The longitudinal speed of sound, elastic constant C33 and maximum zone-centre phonon frequency without LO shift of crystals of four elements

The longitudinal speed of sound, elastic constant C33 and maximum zone-centre phonon frequency without LO shift of 19 crystals of four elements were computed with MACE-MPA-0. MACE was used for all runs, and the table shows the results.

```
crystal	structure	longitudinal speed of sound (km/s)	C33 (GPa)	max. phonon at Γ, no LO shift (cm⁻¹)
HfTiCN	P4/mmm	7.47	573.1	558
Zr2Hf2C3N	R3m	7.32	499.8	646
Mg4SiGeO8	I-4	6.84	148.2	846
YScInN3	I4mm	6.68	160.9	563
HfTiCrN3	I4mm	6.39	405.0	523
LaYCO	R3m	5.99	220.5	462
TaNbCN	P-6	5.96	535.0	552
TiTaNbIr9	P4mm	5.72	571.7	227
TiTaNbRu9	P4mm	5.67	325.8	197
LiCuOs2O6	R32	5.64	186.6	638
ScRuBi2O6	P4/mmm	5.30	262.8	727
CaLaPO	R-3m	5.11	101.1	455
SrNbRu2Si2	P4mm	4.73	84.8	325
Ba3CaRu2S9	P-3m1	4.32	78.2	361
Ni6Pt2Si3Ge	P3m1	4.08	106.9	336
YPbPSe	P4/mmm	4.07	133.2	170
La4MnFe3Si4	P-4m2	3.72	47.6	339
Mg2HgTe2Se	I-4m2	3.36	48.3	253
ScCdSbS	R3m	3.24	51.8	314
```

As a tendency, the elastic constant C33 is higher in crystals whose longitudinal speed of sound is higher. Mg4SiGeO8 and TiTaNbIr9 go against this. Mg4SiGeO8 has a higher longitudinal speed of sound (6.84 km/s against 5.72 km/s), yet its elastic constant C33 is lower (148.2 GPa against 571.7 GPa). Of the crystals in the table, 3 contain hafnium. They average 492.6 GPa in elastic constant C33. The remaining crystals average 191.5 GPa. The highest elastic constant C33 belongs to HfTiCN, at 573.1 GPa. The lowest belongs to La4MnFe3Si4, at 47.6 GPa. TiTaNbIr9 and TiTaNbRu9 have nearly the same longitudinal speed of sound, 5.72 km/s and 5.67 km/s. Their elastic constants C33 differ clearly, with 571.7 GPa against 325.8 GPa.

Whether every crystal in this list can be made is not shown by these calculations. Some are known only on paper.